# Crystals of space group P4/mmm and their calculated minimum direct gaps

For this numerical experiment the minimum direct gaps of 7 crystals of space group P4/mmm were calculated with WC, using GPAW, and the results are collected in the following table. The structures used here were not relaxed in the present calculations but had previously been relaxed with r2SCAN. Unlike the other columns, the mean atomic mass was not calculated but derived from the formula of each crystal.

```
crystal,minimum direct gap (eV),mean atomic mass (u)
Cs2CdPbBr6,1.9,106
Mg3ZnS4,1.6,33
Mg3ZnSe4,0.7,57
CsPbI2Br,1.3,135
Mg3ZnO4,3.6,25
BaSrZr2O6,3.3,50
RbNaH2,2.0,28
```

The minimum direct gap spans a range from 0.7 eV for Mg3ZnSe4 up to 3.6 eV for Mg3ZnO4. The minimum direct gap and the mean atomic mass broadly move in opposite directions, so that crystals whose minimum direct gap is larger usually have a lower mean atomic mass.

Not all crystals follow the trend, as Cs2CdPbBr6 and Mg3ZnS4 show. The minimum direct gap is larger for Cs2CdPbBr6 (1.9 eV versus 1.6 eV), but the mean atomic mass of Cs2CdPbBr6, 106 u, is higher than that of Mg3ZnS4, 33 u. The minimum direct gap decreases steadily along Mg3ZnO4 3.6 eV, Mg3ZnS4 1.6 eV, Mg3ZnSe4 0.7 eV, a series in which one element descends through its group while the rest of the formula is kept.